Calculated formation energy, product of resistivity and mean free path and Drude plasma energy of crystals that contain nickel

Below are calculated values for 9 crystals that contain nickel. The table gives the formation energy, product of resistivity and mean free path and Drude plasma energy, computed with r2SCAN in the unnamed plane-wave code.

\begin{tabular}{lrrrr}
\hline
crystal & structure & formation energy (eV/atom) & resistivity × mean free path (×10⁻¹⁶ Ω m²) & Drude plasma energy (eV) \\
\hline
LaNi2P2 & I4/mmm & -1.057 & 15.59 & 4.04 \\
ZrNi2Si2 & I4/mmm & -0.847 & 9.65 & 5.35 \\
Al3Ni2Ag & P4/mmm & -0.462 & 9.15 & 7.04 \\
NiPdSi2 & Pmm2 & -0.385 & 13.37 & 5.32 \\
Al3CoNiCu & Amm2 & -0.299 & 10.70 & 5.13 \\
Al2NiAg & Heusler & -0.252 & 10.41 & 7.19 \\
InNiSn & half-Heusler & -0.197 & 10.84 & 6.92 \\
NiIr & R-3m & 0.038 & 4.31 & 7.78 \\
NiI & rock salt & 0.181 & 8.47 & 5.82 \\
\hline
\end{tabular}

Of all crystals in the table, LaNi2P2 has the largest product of resistivity and mean free path and NiIr the smallest. In general, a higher Drude plasma energy goes with a smaller product of resistivity and mean free path. Al2NiAg and NiI go against this. Al2NiAg has a higher Drude plasma energy (7.19 eV against 5.82 eV), yet its product of resistivity and mean free path is larger (10.41 ×10⁻¹⁶ Ω m² against 8.47 ×10⁻¹⁶ Ω m²).